This table presents the volume per atom and formation energy of 10 crystals that contain germanium. The values were computed with PBEsol using GPAW. Unlike the other columns, the mean atomic mass is determined by the formula alone and was not calculated.

| crystal | structure | volume per atom (Å³) | mean atomic mass (u) | formation energy (eV/atom) |
|---|---|---|---|---|
| PtIr3Si2Ge2 | Pm | 14.9 | 121.65 | -0.562 |
| Pd3PtSi3Ge | Cc | 15.0 | 83.90 | -0.604 |
| Pt4Si3Ge3 | Pm | 16.6 | 108.25 | -0.501 |
| VPt7Si5Ge3 | Pm | 15.2 | 110.93 | -0.593 |
| Ca2Cd6SiGe | P4mm | 22.7 | 85.53 | -0.178 |
| ZrHfCo4Ge4 | Cmmm | 14.2 | 79.60 | -0.521 |
| SiGe3 | P-3m1 | 22.1 | 61.49 | 0.019 |
| Si3Ge4Sn3 | Cm | 24.9 | 73.09 | 0.079 |
| TiCo6Si2Ge4 | P-6m2 | 12.2 | 57.55 | -0.469 |
| Si5Ge4Sn3 | P3m1 | 24.3 | 65.59 | 0.106 |

As a rule, those crystals whose formation energy is higher also have a volume per atom that is larger. Not every crystal fits. TiCo6Si2Ge4 has a higher formation energy than VPt7Si5Ge3 (-0.469 eV/atom against -0.593 eV/atom), but a smaller volume per atom (12.2 Å³ against 15.2 Å³). Of all the entries, Si3Ge4Sn3 shows the largest volume per atom (24.9 Å³) and TiCo6Si2Ge4 the smallest (12.2 Å³).